Below are 7 crystals of space group I-42d with their density and mean nearest-neighbour distance, as calculated using VASP with PBEsol+U. Mean atomic masses were derived from the formulas, not obtained from the calculations.

| crystal | density (g/cm³) | mean nearest-neighbour distance (Å) | mean atomic mass (u) |
|---|---|---|---|
| ZnSnAs2 | 5.6 | 2.4815 | 83 |
| GaCuSe2 | 5.6 | 2.4011 | 73 |
| ZnSiAs2 | 4.8 | 2.3820 | 61 |
| AlAuS2 | 5.9 | 2.3196 | 72 |
| AlCuS2 | 3.5 | 2.2697 | 39 |
| Cd2GeO4 | 6.0 | 1.8979 | 52 |
| Mg2GeO4 | 3.6 | 1.8249 | 26 |

Mean atomic mass and mean nearest-neighbour distance tend to rise together here, with some exceptions. Compare AlAuS2 with ZnSiAs2. The mean atomic mass of AlAuS2 is higher (72 u against 61 u), yet its mean nearest-neighbour distance (2.3196 Å) is smaller than that of ZnSiAs2 (2.3820 Å). The largest mean nearest-neighbour distance in the table belongs to ZnSnAs2 (2.4815 Å), the smallest to Mg2GeO4 (1.8249 Å).